## Computed Poisson's ratio, volume per atom and formation energy of crystals of space group R3

Below you find the Poisson's ratio, volume per atom and formation energy for 10 crystals of space group R3. The numbers are calculated values. We used MACE-MPA-0 in MACE 0.3.16. No calculation is behind the mean atomic mass. You can read it off the formula.

```
crystal,mean atomic mass (u),Poisson's ratio,volume per atom (Å³),formation energy (eV/atom)
Mg2ZrGeO6,30.85,0.27,11.0,-2.700
Mg2GeSnO6,33.59,0.27,10.7,-2.209
LuScAl2O6,36.99,0.29,10.6,-3.395
CaMgSn2O6,39.78,0.29,12.7,-2.319
LuScAlInO6,45.77,0.30,11.7,-3.035
TaCr3Si4,56.16,0.30,13.5,-0.293
AlRuBi2O6,64.20,0.33,12.2,-1.608
Ru8Si7Ge,67.36,0.24,13.4,-0.607
Pd3PtSi4,78.34,0.44,14.3,-0.420
Al3Pd3PtGe,83.49,0.33,14.8,-0.827
```

Crystals with a higher mean atomic mass tend to have a larger volume per atom as well. The tendency does not always hold. For LuScAl2O6 the mean atomic mass is 36.99 u, for Mg2ZrGeO6 it is 30.85 u. The volume per atom of LuScAl2O6 is 10.6 Å³, which is smaller than the 11.0 Å³ of Mg2ZrGeO6.